Minimum optical phonon frequency and lattice parameter a computed for crystals of space group Pmm2 that contain phosphorus

Listed below are the minimum optical phonon frequency and lattice parameter a of 8 crystals of space group Pmm2 that contain phosphorus, as calculated using PBEsol and the VASP code.

```json
[
  {"crystal": "Ta2WMoP4", "min. optical phonon at Γ (cm⁻¹)": 73.9, "a (Å)": 3.2431},
  {"crystal": "B4SbAsP2", "min. optical phonon at Γ (cm⁻¹)": 134.0, "a (Å)": 3.3579},
  {"crystal": "AlGaPN", "min. optical phonon at Γ (cm⁻¹)": 149.9, "a (Å)": 3.4864},
  {"crystal": "GaAuAsP", "min. optical phonon at Γ (cm⁻¹)": 61.0, "a (Å)": 3.7489},
  {"crystal": "AlInAsP", "min. optical phonon at Γ (cm⁻¹)": 76.2, "a (Å)": 4.0678},
  {"crystal": "GaTlAsP", "min. optical phonon at Γ (cm⁻¹)": 48.2, "a (Å)": 4.0811},
  {"crystal": "GaIn3As2P2", "min. optical phonon at Γ (cm⁻¹)": 51.5, "a (Å)": 4.1386},
  {"crystal": "Al2In2Sb3P", "min. optical phonon at Γ (cm⁻¹)": 39.2, "a (Å)": 4.3753}
]
```

Of all entries, Al2In2Sb3P shows the largest lattice parameter a, 4.3753 Å, and Ta2WMoP4 the smallest, 3.2431 Å. In general, a higher minimum optical phonon frequency is accompanied by a smaller lattice parameter a.

Not all crystals follow this pattern. The minimum optical phonon frequency is higher for AlGaPN (149.9 cm⁻¹) than for Ta2WMoP4 (73.9 cm⁻¹), whereas the lattice parameter a of AlGaPN (3.4864 Å) is larger than that of Ta2WMoP4 (3.2431 Å). Those 3 crystals that contain indium show a mean lattice parameter a of 4.1939 Å, whereas the others show 3.5835 Å.